Minimum optical phonon frequency and band gap for crystals that contain potassium

Calculations with PBEsol in CP2K supplied the minimum optical phonon frequency and band gap shown here for 14 crystals that contain potassium.

| crystal | min. optical phonon at Γ (cm⁻¹) | band gap (eV) |
|---|---|---|
| KNbO3 (P4mm) | -123.89 | 1.5 |
| KBrO3 (R3m) | -42.30 | 3.3 |
| KNbSe3 (R3m) | 32.32 | 0.0 |
| RbK2BiI6 (Fm-3m) | -54.51 | 2.5 |
| KBaNbPbO6 (F-43m) | -48.29 | 1.0 |
| KLaHf2O6 (P4/mmm) | 26.78 | 3.4 |
| RbK3Se2 (P6/mmm) | -46.88 | 0.0 |
| K4Ag2BiAs (Amm2) | 49.16 | 1.0 |
| KLiGe2 (Imm2) | -27.37 | 0.4 |
| CsKIBr (P4mm) | 23.91 | 3.8 |
| KPO3 (R3m) | 116.66 | 3.0 |
| KLaTi2O6 (Fm-3m) | -166.20 | 1.7 |
| K4CdAsP (R3m) | 42.51 | 0.7 |
| KSbP2 (Fd-3m) | -144.99 | 0.0 |

No clear relation between minimum optical phonon frequency and band gap appears in this table. At 116.66 cm⁻¹, the minimum optical phonon frequency of KPO3 is the highest listed. KLaTi2O6 sits at the other end with -166.20 cm⁻¹.

Phonon frequencies below zero in the table are imaginary frequencies. Their presence means the structure cannot be stable as it stands.